Below are the mean nearest-neighbour distances of 12 crystals of space group I-4m2. They were calculated, not measured. The method was LDA, and the program was VASP. The mean atomic mass was taken from the formula. The calculations do not affect it.

| crystal | mean nearest-neighbour distance (Å) | mean atomic mass (u) |
|---|---|---|
| Hg5TeSe4 | 2.656 | 145 |
| GaSb2As3 | 2.584 | 90 |
| GaSi | 2.560 | 49 |
| MgCd4SeS4 | 2.491 | 68 |
| Ga5Sb2As3 | 2.487 | 82 |
| Be4CdTe5 | 2.458 | 79 |
| GeSn3C2 | 2.242 | 75 |
| HfWO4 | 2.000 | 71 |
| NbVO4 | 1.955 | 35 |
| LaNbGe2O8 | 1.832 | 42 |
| HfSi2GeO8 | 1.690 | 36 |
| TaNbP2O8 | 1.649 | 39 |

Sorted by mean nearest-neighbour distance, the table starts with TaNbP2O8 at 1.649 Å. It ends with Hg5TeSe4 at 2.656 Å. In most pairs of crystals, the one with the larger mean nearest-neighbour distance also has the higher mean atomic mass. GaSi and Be4CdTe5 go against this tendency. GaSi has the larger mean nearest-neighbour distance, 2.560 Å against 2.458 Å. Yet its mean atomic mass is lower, 49 u against 79 u. A further exception involves MgCd4SeS4 and GeSn3C2. The mean nearest-neighbour distance is 2.491 Å for MgCd4SeS4 and 2.242 Å for GeSn3C2. So MgCd4SeS4 has the larger mean nearest-neighbour distance. Its mean atomic mass of 68 u is nevertheless lower than the 75 u of GeSn3C2.

These calculations do not show whether every crystal here can be made. Some of them exist only on paper.